Band gap and maximum atomic spin moment of crystals of four elements

The following 7 crystals of four elements are listed with their band gap and maximum atomic spin moment, as calculated in VASP 6.6.1 with HSE06. Geometry relaxation was done separately, with rVV10. Mean atomic mass is fixed by the formula and is not a calculated quantity.

```json
[
  {"crystal": "Cr2SiGeTe6", "structure": "R3", "band gap (eV)": 0.798, "mean atomic mass (u)": 97.03, "max. spin moment of an atom (μB)": 3.5},
  {"crystal": "Fe2As2Br3N3", "structure": "P1", "band gap (eV)": 0.989, "mean atomic mass (u)": 54.33, "max. spin moment of an atom (μB)": 3.8},
  {"crystal": "CrGaS2Br2", "structure": "Pmm2", "band gap (eV)": 1.430, "mean atomic mass (u)": 57.61, "max. spin moment of an atom (μB)": 3.1},
  {"crystal": "Cr2SiGeSe6", "structure": "R3", "band gap (eV)": 1.481, "mean atomic mass (u)": 67.85, "max. spin moment of an atom (μB)": 3.3},
  {"crystal": "Cr2SiGeS6", "structure": "R3", "band gap (eV)": 1.803, "mean atomic mass (u)": 39.71, "max. spin moment of an atom (μB)": 3.2},
  {"crystal": "CoCuH4O4", "structure": "P-1", "band gap (eV)": 3.521, "mean atomic mass (u)": 19.05, "max. spin moment of an atom (μB)": 2.7},
  {"crystal": "NiCuH4O4", "structure": "P-1", "band gap (eV)": 3.597, "mean atomic mass (u)": 19.03, "max. spin moment of an atom (μB)": 1.7}
]
```

NiCuH4O4 has the largest band gap in the table (3.597 eV), Cr2SiGeTe6 the smallest (0.798 eV). Maximum atomic spin moment and band gap tend to move in opposite directions: where maximum atomic spin moment is larger, band gap is mostly smaller.

Against the tendency: maximum atomic spin moment 3.8 μB for Fe2As2Br3N3 and 3.5 μB for Cr2SiGeTe6, band gap 0.989 eV and 0.798 eV. The band gap of Fe2As2Br3N3 is thus larger despite its larger maximum atomic spin moment. Band gap decreases at every step down the group in the series Cr2SiGeS6 1.803 eV, Cr2SiGeSe6 1.481 eV, Cr2SiGeTe6 0.798 eV. The 4 crystals that contain chromium have a mean band gap of 1.378 eV, the others one of 2.702 eV.